### Longitudinal speed of sound, elastic constant C13 and elastic constant C11 across crystals of space group P4/mmm

For 6 crystals of space group P4/mmm I calculated the longitudinal speed of sound, elastic constant C13 and elastic constant C11 with SevenNet-l3i5, using SevenNet. The results are in the table below.

```
crystal     longitudinal speed of sound (km/s)  C13 (GPa)  C11 (GPa)
BaZrAl2O6                                 7.49        114     277.75
Sr2CaSn3O9                                6.68         76     282.47
CaHf2SnO6                                 6.15         82     337.25
Al4CuAg                                   5.28         71     137.52
CuAgCl2                                   3.47         48      60.92
Ag2ClF                                    2.95         43      49.03
```

Of all entries, BaZrAl2O6 has the highest longitudinal speed of sound, at 7.49 km/s, and Ag2ClF has the lowest, at 2.95 km/s. Where the longitudinal speed of sound is higher, the elastic constant C13 is usually higher too. One case against the trend: for Sr2CaSn3O9 the longitudinal speed of sound is 6.68 km/s and the elastic constant C13 is 76 GPa, for CaHf2SnO6 the longitudinal speed of sound is 6.15 km/s and the elastic constant C13 is 82 GPa. The higher longitudinal speed of sound here comes with the lower elastic constant C13. For the crystals that contain oxygen, 3 in all, the longitudinal speed of sound averages 6.77 km/s. For the remaining ones it averages 3.90 km/s.